Calculated lattice parameter a and density of crystals of space group P6_422

The following table gives lattice parameter a and density for 6 crystals of space group P6_422. The values were obtained with PET-OMAD-S, as implemented in UPET.

| crystal | a (Å) | density (g/cm³) |
|---|---|---|
| CO2 | 4.2461 | 3.0 |
| ZnTe | 4.2687 | 6.4 |
| MoSi2 | 4.5741 | 6.4 |
| SiO2 | 5.0837 | 2.4 |
| GeO2 | 5.3809 | 3.5 |
| SnO2 | 5.9820 | 3.7 |

Within this set, knowing the lattice parameter a of a crystal says little about its density. A similar lattice parameter a does not imply a similar density: CO2 and ZnTe have 4.2461 Å and 4.2687 Å in the first, but 3.0 g/cm³ and 6.4 g/cm³ in the second.